Below are electron affinity and ionisation energy of 11 films that contain aluminium. All values were calculated with HSE06@PBE using GPAW 26.7.0. Before the calculations, each structure was relaxed using r2SCAN.

| crystal | crystal structure | film | electron affinity (eV) | ionisation energy (eV) |
|---|---|---|---|---|
| Al2GaAs3(010) | Imm2 | 12.2 Å | 3.9 | 5.5 |
| AlInO3(11-20) | R3m | 6.5 Å | 4.5 | 7.7 |
| AlGa2As2P(010) | Cm | 7.9 Å | 3.8 | 5.6 |
| AlGa3As3P(010) | Cm | 6.0 Å | 4.7 | 5.6 |
| Al4SbAs3(010) | Cm | 10.3 Å | 4.2 | 5.5 |
| Al2GaAsP2(010) | Imm2 | 5.9 Å | 4.8 | 5.9 |
| AlN(001) | rock salt | 6.1 Å | 1.3 | 5.7 |
| Al2AsP(110) | Pmn2_1 | 3.4 Å | 2.8 | 6.2 |
| AlIn2As3(010) | Imm2 | 18.9 Å | 3.9 | 5.3 |
| AlGa2As3(010) | Cmc2_1 | 10.4 Å | 3.5 | 5.4 |
| AlP(11-20) | wurtzite | 11.6 Å | 3.6 | 6.2 |

Knowing the electron affinity of an entry says little about its ionisation energy in this table.